The table below lists effective electron mass, minimum optical phonon frequency, elastic constant C44 and minimum direct gap for 10 crystals that contain gallium, all calculated with LDA in SIESTA.

```
crystal     structure  electron mass (mₑ)  min. optical phonon at Γ (cm⁻¹)  C44 (GPa)  minimum direct gap (eV)
MgGa4CdO8       F-43m               0.245                           128.54       98.0                      2.4
YGaN2           P-4m2               0.238                           160.85       22.4                      1.9
AlGaS3            R32               0.427                           100.09       38.1                      1.6
Ga2CS            P3m1               0.362                           101.31       37.3                      1.5
AgGaS2          I-42d               0.138                            27.77       24.2                      1.1
GaInS2         P6_3mc               0.142                            26.06       14.1                      1.0
ScGaSb2          P3m1               0.545                            23.39        0.0                      0.8
LiGaS2           P3m1               0.184                            75.70       13.2                      0.6
Ga4TeSe2S         R3m               0.090                            20.89       11.1                      0.5
Al2GaSb2As       P3m1               0.118                            43.68       29.8                      0.5
```

The highest elastic constant C44 in the table belongs to MgGa4CdO8 at 98.0 GPa, and the lowest to ScGaSb2 at 0.0 GPa. There is a tendency for elastic constant C44 and minimum optical phonon frequency to rise together: where the elastic constant C44 is higher, the minimum optical phonon frequency is usually higher too. AlGaS3 goes against this: its elastic constant C44 is higher than that of YGaN2 (38.1 GPa against 22.4 GPa), yet its minimum optical phonon frequency is lower, 100.09 cm⁻¹ against 160.85 cm⁻¹.